# Table of volume per atom and maximum zone-centre phonon frequency without LO shift for crystals that contain palladium

The table lists volume per atom and maximum zone-centre phonon frequency without LO shift for 14 crystals that contain palladium. All values were calculated with MACE-MPA-0 in MACE 0.3.16.

```
crystal         structure  volume per atom (Å³)  max. phonon at Γ, no LO shift (cm⁻¹)
YTlPdO4              I4mm                13.379                                602.61
NiPdIr2Si4             Pm                14.033                                399.98
Pd4Si3Ge               Pm                15.101                                313.12
Fe2Ni2PdPt3          Pmmm                13.733                                240.31
Ni3Pd2               C2/m                12.838                                236.15
MnFeCo3Pd3           P2/m                13.322                                225.86
MnFeCoPd             P4mm                13.194                                215.51
AlPd            CsCl type                14.354                                210.16
Pd5Pt3               Cmm2                15.457                                208.75
PdRh               P4/mmm                14.747                                188.98
ZrPdSn       half-Heusler                21.758                                177.68
Cu2AgPd3Sn2            Pm                16.300                                175.28
CuPdSn8              C222                24.643                                139.83
AuPdPtSn            F-43m                17.570                                136.00
```

The maximum zone-centre phonon frequency without LO shift and the volume per atom tend to run opposite. A higher maximum zone-centre phonon frequency without LO shift usually comes with a smaller volume per atom. An exception is NiPdIr2Si4. It has a higher maximum zone-centre phonon frequency without LO shift than MnFeCoPd (399.98 cm⁻¹ and 215.51 cm⁻¹), yet a larger volume per atom (14.033 Å³ and 13.194 Å³).